# Calculated band gap and density, crystals that contain selenium

I computed band gap and density for 18 crystals that contain selenium with r2SCAN+D3(BJ), using the unnamed code. The results are in the table. The mean atomic mass is not a calculated result. It follows from the formula.

| crystal | band gap (eV) | density (g/cm³) | mean atomic mass (u) |
|---|---|---|---|
| Na2Se (antifluorite) | 2.75 | 2.7 | 42 |
| Ge2SeS3 (C2) | 2.46 | 3.6 | 53 |
| AlSe (C2/m) | 1.55 | 3.4 | 53 |
| InAgGeSe4 (I-4) | 1.39 | 5.6 | 87 |
| Sn3Se4S2 (C2/m) | 1.17 | 5.4 | 82 |
| Sc4Se2SO3 (C2) | 1.14 | 4.2 | 42 |
| Sb2Se3 (Pnma) | 1.12 | 5.8 | 96 |
| InBiSe3 (R3m) | 1.06 | 6.9 | 112 |
| Ga2In2Se3S (P3m1) | 0.95 | 5.1 | 80 |
| Ga4Te3Se (P3m1) | 0.76 | 5.3 | 93 |
| ZrHf3Se12 (Cm) | 0.56 | 6.9 | 98 |
| Mo2SeS3 (P3m1) | 0.49 | 5.5 | 61 |
| TeSe (P2) | 0.33 | 5.5 | 103 |
| ZrSe2 (I4_1/amd) | 0.15 | 5.3 | 83 |
| TaMo3Se8 (Cm) | 0.00 | 7.4 | 92 |
| GaTlTeSe (P-6m2) | 0.00 | 6.5 | 120 |
| PtMoTe2Se2 (P3m1) | 0.00 | 8.4 | 117 |
| NaAuSe (P6_3/mmc) | 0.00 | 7.5 | 100 |

A larger band gap tends to go with a lower density, though not in every case. InBiSe3 and ZrSe2 go against this. InBiSe3 has the larger band gap (1.06 eV against 0.15 eV), yet its density is higher: 6.9 g/cm³ against 5.3 g/cm³.